**Calculated surface energy, minimum direct gap and electron affinity of films with (11-20) faces that contain arsenic**

Below are 7 films with (11-20) faces that contain arsenic with their surface energy, minimum direct gap and electron affinity. All values were calculated with PBEsol in the unnamed plane-wave code.

```
crystal            crystal structure    film  surface energy (J/m²)  minimum direct gap (eV)  electron affinity (eV)
Ga2InSb2As(11-20)               P3m1   4.3 Å                  0.388                    1.380                     3.8
GaInBiAs(11-20)                  R3m   4.4 Å                  0.379                    1.346                     3.7
ZnInAsSe(11-20)                  R3m  12.5 Å                  0.431                    0.998                     4.2
SrCuAs(11-20)               P6_3/mmc   6.3 Å                  1.037                    0.159                     3.6
Ga2BSbAs2(11-20)                P3m1   9.7 Å                  0.728                    0.837                     4.3
In4As2PN(11-20)                  R3m   4.1 Å                  0.377                    1.560                     3.8
Ga4InAs5(11-20)                  R3m   8.1 Å                  0.608                    1.148                     4.0
```

In4As2PN(11-20) has the largest minimum direct gap in the table, at 1.560 eV, and SrCuAs(11-20) the smallest, at 0.159 eV. In most cases a larger minimum direct gap goes with a lower surface energy, although there are exceptions. Take Ga2InSb2As(11-20) and GaInBiAs(11-20), which do not fit: the minimum direct gap of Ga2InSb2As(11-20) is larger (1.380 eV, against 1.346 eV for GaInBiAs(11-20)), whilst its surface energy is higher (0.388 J/m², against 0.379 J/m²).